We tabulate the minimum optical phonon frequency, maximum zone-centre phonon frequency without LO shift and density for 10 crystals of space group P3m1. Every entry was calculated. The method is PET-MAD-S 1.6+D3(BJ), and the program is UPET.

```
crystal     min. optical phonon at Γ (cm⁻¹)  max. phonon at Γ, no LO shift (cm⁻¹)  density (g/cm³)
SrGaSiH                               132.2                                  1123            4.235
GaAlN2                                190.2                                   720            4.795
YAlGaN3                               103.2                                   716            5.958
Al2BAsP2                               85.7                                   664            3.080
W2MoS6                                 20.7                                   443            6.784
AlInP2                                 77.2                                   416            3.724
ZrTiS4                                 23.2                                   382            3.492
Ga8As7P                                30.5                                   361            5.220
AlGa2InSb4                             32.1                                   322            5.310
CaZnAsI                               -35.7                                   280            4.082
```

- GaAlN2 has the highest minimum optical phonon frequency in the table, at 190.2 cm⁻¹. CaZnAsI has the lowest, at -35.7 cm⁻¹.
- Crystals with a higher maximum zone-centre phonon frequency without LO shift mostly have a higher minimum optical phonon frequency as well. This is a tendency, not a strict rule.
- W2MoS6 and AlGa2InSb4 go against this tendency. W2MoS6 has the higher maximum zone-centre phonon frequency without LO shift, 443 cm⁻¹ against 322 cm⁻¹. Yet its minimum optical phonon frequency is lower, 20.7 cm⁻¹ against 32.1 cm⁻¹.
- Split the table by whether the crystals contain aluminium. The 5 that do have a mean minimum optical phonon frequency of 97.7 cm⁻¹. The rest have 34.2 cm⁻¹.

The table lists imaginary phonon frequencies as negative numbers. Any imaginary frequency means the structure is unstable as given. Calculations of this kind do not show whether all of these crystals can be made. Some exist only on paper.